This table holds calculated maximum gap near the Fermi level, change in volume per atom and distance to the site's neighbours for 10 point defects in crystals that contain silicon. The method was r2SCAN, and the program was the unnamed code.

```
crystal     crystal structure                      defect  max. gap near the Fermi level (eV)  change in volume (%)  mean distance to neighbours (Å)
Cd2Si2As3P                 C2  Au-doped, cell of 32 atoms                                1.17                  -0.8                            2.539
Si4Ge                    R-3m   B-doped, cell of 40 atoms                                0.65                  -2.2                            2.105
SiO2                   rutile                    6.25% Se                                4.10                   2.9                            1.957
ZrSiO4               I4_1/amd  Cr-doped, cell of 48 atoms                                1.82                   1.1                            1.740
LiSiBO4                   I-4  Ni-doped, cell of 35 atoms                                4.07                   4.9                            1.809
Zn2Si2As3P                 C2   S-doped, cell of 32 atoms                                1.16                   0.3                            2.406
In2Si2O7                 C2/m  Ge-doped, cell of 44 atoms                                1.51                   3.9                            1.960
MgCu2SiS4              Pmn2_1  As-doped, cell of 32 atoms                                1.96                   1.1                            2.374
ZnSiP2                  I-42d  In-doped, cell of 32 atoms                                1.54                   2.2                            2.495
Ca3SiO                   Imma   P-doped, cell of 30 atoms                                0.52                   7.1                            2.598
```

The maximum gap near the Fermi level is largest for SiO2 with 6.25% Se and smallest for P-doped Ca3SiO. The two values are 4.10 eV and 0.52 eV. A larger maximum gap near the Fermi level usually goes with a smaller distance to the site's neighbours in this table.

Not all pairs follow the trend. In-doped ZnSiP2 has a larger maximum gap near the Fermi level than B-doped Si4Ge (1.54 eV vs. 0.65 eV). Its distance to the site's neighbours is larger, though: 2.495 Å vs. 2.105 Å. Maximum gap near the Fermi level: 1.51 eV for Ge-doped In2Si2O7, 1.54 eV for In-doped ZnSiP2. Distance to the site's neighbours: 1.960 Å and 2.495 Å. Close in the first, clearly apart in the second. Mean maximum gap near the Fermi level: 2.40 eV for the 5 crystals that contain oxygen, 1.30 eV for the others.